Calculations with rVV10 in the unnamed plane-wave code provided the effective electron mass, volume per atom, density and band gap of 11 crystals that contain sulfur, which are presented in the following table.

\begin{tabular}{lrrrrr}
\hline
crystal & structure & electron mass (mₑ) & volume per atom (Å³) & density (g/cm³) & band gap (eV) \\
\hline
H4CSN2 & P-42\_1m & 1.7 & 12.4 & 1.28 & 3.47 \\
H4CSN2 & Pmc2\_1 & 2.2 & 10.7 & 1.48 & 3.13 \\
H4C9SN2 & C2/m & 2.0 & 10.5 & 1.70 & 0.50 \\
MgS & Cmcm & 0.2 & 20.4 & 2.29 & 2.68 \\
SeC2S2N2 & Pnma & 0.8 & 19.1 & 2.42 & 1.82 \\
GaAsP2S6 & R3 & 1.3 & 23.2 & 2.85 & 0.93 \\
AlGa2In3Se3S3 & Cm & 0.1 & 26.4 & 4.43 & 0.37 \\
InGeSb3S7 & P3m1 & 0.2 & 24.0 & 4.47 & 0.55 \\
Sn4Te2SeS & Pm & 0.2 & 31.2 & 5.59 & 0.57 \\
Pb2SO & Pmc2\_1 & 0.4 & 25.1 & 7.64 & 0.78 \\
Pb2SeS & Amm2 & 0.1 & 28.4 & 7.67 & 0.68 \\
\hline
\end{tabular}

Crystals with a larger effective electron mass tend to have a smaller volume per atom, although the trend is not without exceptions. An exception is Sn4Te2SeS. Its effective electron mass (0.2 mₑ) is larger than that of AlGa2In3Se3S3 (0.1 mₑ), yet its volume per atom, 31.2 Å³, is larger than the 26.4 Å³ of AlGa2In3Se3S3. Taking separately the 3 crystals that contain hydrogen, one finds a mean effective electron mass of 2.0 mₑ for them and of 0.4 mₑ for the rest.